## The calculated density of states near the Fermi level and volume per atom of a set of crystals of three elements

What follows is a set of 16 crystals of three elements, with the density of states near the Fermi level and volume per atom of each worked out by calculation with optB88-vdW in SIESTA.

```
crystal	DOS within 0.2 eV of the Fermi level (states/eV per atom)	volume per atom (Å³)
SrPd2Ge2 (I4/mmm)	0.569	20.621
Zn3SnO (Pm-3m)	0.413	16.038
HgPdPb4 (I422)	0.412	27.160
Mg4As2S (P4/mmm)	0.401	22.500
Cu4SbAs (P4mm)	0.348	15.758
Ag2Pd3Sn (C2/m)	0.347	17.125
OsTcO6 (P4/mmm)	0.315	13.351
GePb4C3 (P3m1)	0.283	23.180
Zn4As2S (P4/mmm)	0.276	19.955
Pt4SiGe3 (Pm)	0.270	16.918
Zr3NbC4 (Cmmm)	0.250	12.627
LiMgBi (P4/nmm)	0.220	23.809
Si4GeC3 (Cm)	0.216	13.044
GaPt5P (P4/mmm)	0.166	15.695
Zr3Te2Se4 (P3m1)	0.164	27.855
Ga2Ge2S5 (P-3m1)	0.078	20.009
```

For density of states near the Fermi level, SrPd2Ge2 sits at the upper end of the table with 0.569 states/eV per atom and Ga2Ge2S5 at the lower end with 0.078 states/eV per atom. As far as this table goes, the density of states near the Fermi level and the volume per atom seem to be unrelated. The 3 crystals that contain palladium have a mean density of states near the Fermi level of 0.443 states/eV per atom, against 0.262 states/eV per atom for the rest. Zn3SnO and HgPdPb4 have almost the same density of states near the Fermi level, 0.413 states/eV per atom and 0.412 states/eV per atom, yet their volume per atom differs clearly: 16.038 Å³ against 27.160 Å³.